### Table of minimum direct gaps for crystals of space group Cc

Listed below are 16 crystals of space group Cc with their minimum direct gaps, calculated in VASP 6.6.1 at the r2SCAN+rVV10 level. The geometries had been relaxed with PBEsol before the present calculations. The mean atomic mass follows from the chemical formula and is not a result of the calculations.

| crystal | minimum direct gap (eV) | mean atomic mass (u) |
|---|---|---|
| SiGeN2O | 4.4 | 29 |
| ScAlGaN3 | 3.6 | 31 |
| Al2S3 | 3.5 | 30 |
| ScBiO3 | 3.2 | 60 |
| Li2GeS3 | 3.0 | 30 |
| ScInO3 | 3.0 | 42 |
| Cd2PbS3 | 2.3 | 88 |
| AlGaInN3 | 2.1 | 42 |
| AlGaSbN3 | 2.1 | 43 |
| In2S3 | 2.1 | 65 |
| Cd4SiS6 | 2.0 | 61 |
| Cd4GeS6 | 1.9 | 65 |
| Cd4SnS6 | 1.6 | 69 |
| In2Ag2GeS6 | 1.2 | 65 |
| GaAgSeS | 1.0 | 72 |
| Cu2GeS3 | 0.4 | 49 |

The minimum direct gap ranges from 0.4 eV for Cu2GeS3 to 4.4 eV for SiGeN2O. Crystals with a higher mean atomic mass tend to have a smaller minimum direct gap.

The tendency does not hold for Cd2PbS3 compared with Cu2GeS3. Although the mean atomic mass of Cd2PbS3 is higher, at 88 u against 49 u, its minimum direct gap of 2.3 eV is larger than the 0.4 eV of Cu2GeS3. For the 3 crystals that contain oxygen, the mean minimum direct gap is 3.5 eV. The remaining entries average 2.1 eV.